# A table of surface energy and mean nearest-neighbour distance for films with (100) faces that contain selenium

Listed in the table are the surface energy and mean nearest-neighbour distance of 10 films with (100) faces that contain selenium, computed with PET-MAD-S 1.6 using the UPET code.

\begin{tabular}{lrrrr}
\hline
crystal & crystal structure & film & surface energy (J/m²) & mean nearest-neighbour distance (Å) \\
\hline
Zn5Te4Se(100) & I-4 & 9.5 Å & 0.632 & 2.4856 \\
Cd2SeS(100) & Pmn2\_1 & 6.3 Å & 0.400 & 2.5146 \\
Pb6Te2SeS3(100) & C2/m & 19.8 Å & 0.352 & 2.9258 \\
Cu2GeSe2S(100) & Imm2 & 11.7 Å & 0.351 & 2.2855 \\
Pb5Te2Se3(100) & C2/m & 12.7 Å & 0.325 & 2.9155 \\
Cd4HgTe4Se(100) & Imm2 & 6.8 Å & 0.293 & 2.7301 \\
Zn2HgTe2Se(100) & Imm2 & 8.6 Å & 0.283 & 2.5583 \\
PdSe2(100) & Pbca & 15.8 Å & 0.257 & 2.4535 \\
Ag2SnSeS2(100) & Cmc2\_1 & 6.1 Å & 0.186 & 2.4281 \\
TlAuSe2(100) & I-4m2 & 9.2 Å & -0.061 & 2.6327 \\
\hline
\end{tabular}

- The surface energy ranges from -0.061 J/m² for TlAuSe2(100) up to 0.632 J/m² for Zn5Te4Se(100).
- The mean nearest-neighbour distance and the surface energy seem to vary independently in this set of crystals, with no clear pattern linking them.
- If we separate out the 5 crystals that contain tellurium, their surface energy averages 0.377 J/m², against 0.227 J/m² for the others.